# Carbon interstitials: density of states near the Fermi level and defect formation energy

Below are the density of states near the Fermi level and defect formation energy of 10 carbon interstitials. None of these numbers are measured. They come from r2SCAN calculations done in the unnamed plane-wave code.

\begin{tabular}{lrrrr}
\hline
crystal & crystal structure & defect & DOS within 0.4 eV of the Fermi level (states/eV per atom) & defect formation energy (eV) \\
\hline
Ta5Si3 & P6\_3/mcm & C interstitial, cell of 33 atoms & 0.42 & -3.08 \\
Nb2AlC & P6\_3/mmc & C interstitial, cell of 33 atoms & 0.35 & 0.86 \\
ThLuAl6 & P-6m2 & C interstitial, cell of 25 atoms & 0.39 & 1.03 \\
Ti5Se4 & I4/m & C interstitial, cell of 28 atoms & 0.63 & 1.50 \\
CaFe2As2 & I4/mmm & C interstitial, cell of 26 atoms & 0.54 & 2.24 \\
CaSi2 & R-3m & C interstitial, −1.2\% biaxial strain in the (0001) plane, cell of 49 atoms & 0.15 & 2.25 \\
TiC & R-3m & C interstitial, +3\% biaxial strain in the (111) plane, cell of 33 atoms & 0.18 & 2.87 \\
Ta5NbN6 & Pm & C interstitial, cell of 25 atoms & 0.15 & 3.00 \\
Hf2CN & C2/m & C interstitial, cell of 33 atoms & 0.19 & 4.61 \\
W3MoSi8 & P2/m & C interstitial, cell of 25 atoms & 0.13 & 4.73 \\
\hline
\end{tabular}

The defect formation energy is highest for the C interstitial in W3MoSi8, with 4.73 eV, and lowest for the C interstitial in Ta5Si3, with -3.08 eV. In most cases, a crystal whose density of states near the Fermi level is higher has a defect formation energy that is lower. The trend does not hold everywhere. The C interstitial in CaFe2As2 has a higher density of states near the Fermi level than the C interstitial in Nb2AlC (0.54 states/eV per atom vs. 0.35 states/eV per atom), and still its defect formation energy (2.24 eV) is higher than that of the C interstitial in Nb2AlC (0.86 eV).

The defects are neutral, and their energies are for atoms exchanged with the pure elements.